# Calculated density and mean nearest-neighbour distance of crystals of three elements

The table lists the density and mean nearest-neighbour distance of 9 crystals of three elements, calculated with revPBE+D3(BJ) in CP2K. The column of mean atomic mass is taken from the formula alone.

```
crystal,density (g/cm³),mean atomic mass (u),mean nearest-neighbour distance (Å)
AuIO4 (I-42m),6.385,64.64,2.005
B3SbAs2 (Imm2),5.745,50.67,2.079
Zn3Sb2O8 (P2_1/c),5.412,43.67,1.955
In2AsP (P3m1),5.191,83.88,2.574
AgIO4 (I-42m),4.970,49.79,1.960
Mg2As2O7 (C2/m),3.840,28.22,1.777
AlGaF6 (R-3),3.795,26.34,1.834
MgGeP2 (I-42d),3.072,39.72,2.367
Na4BrCl3 (Pm-3m),2.526,34.78,2.838
```

In most pairs of crystals, the one with the higher density also has the higher mean atomic mass. Compare B3SbAs2 and In2AsP: the density is 5.745 g/cm³ against 5.191 g/cm³, so higher for B3SbAs2, but the mean atomic mass of B3SbAs2, 50.67 u, is lower than the 83.88 u of In2AsP. In2AsP has heavier atoms than B3SbAs2, yet is less dense. The reason is the room they take up, 26.83 Å³ per atom against 14.65 Å³. The same holds for Mg2As2O7 relative to MgGeP2: with 3.840 g/cm³ against 3.072 g/cm³, Mg2As2O7 has the higher density, and its mean atomic mass is nevertheless lower, at 28.22 u against 39.72 u. MgGeP2 is less dense than Mg2As2O7 although its atoms are heavier, because they take up more room: 21.47 Å³ per atom against 12.20 Å³.